This table collects PBEsol results for the net spin moment per atom and density of states near the Fermi level of 7 crystals that contain oxygen. I performed the calculations with CP2K. Before these calculations, I relaxed the crystal structures with a different method, r2SCAN. The column of mean atomic masses reflects only the composition given by each formula, not the calculations.

\begin{tabular}{lrrrr}
\hline
crystal & structure & net moment per atom (μB) & DOS within 0.2 eV of the Fermi level (states/eV per atom) & mean atomic mass (u) \\
\hline
TiFeO3 & R-3 & 0.800 & 0.360 & 30.34 \\
VHO2 & Cmcm & 0.500 & 0.610 & 20.99 \\
LiNiO2 & R-3m & 0.250 & 0.586 & 24.41 \\
HfVO4 & P4/mmm & 0.167 & 0.371 & 48.90 \\
HfVO4 & Cmmm & 0.167 & 0.476 & 48.90 \\
SrRuO3 & Imma & 0.000 & 1.039 & 47.34 \\
CrWPO & P4/nmm & 0.000 & 0.344 & 70.70 \\
\hline
\end{tabular}

A larger net spin moment per atom mostly goes along with a lower mean atomic mass in this set. Compare HfVO4 (P4/mmm) and SrRuO3. The net spin moment per atom of HfVO4 (P4/mmm) is larger (0.167 μB against 0.000 μB), but its mean atomic mass is higher (48.90 u against 47.34 u), contrary to the tendency.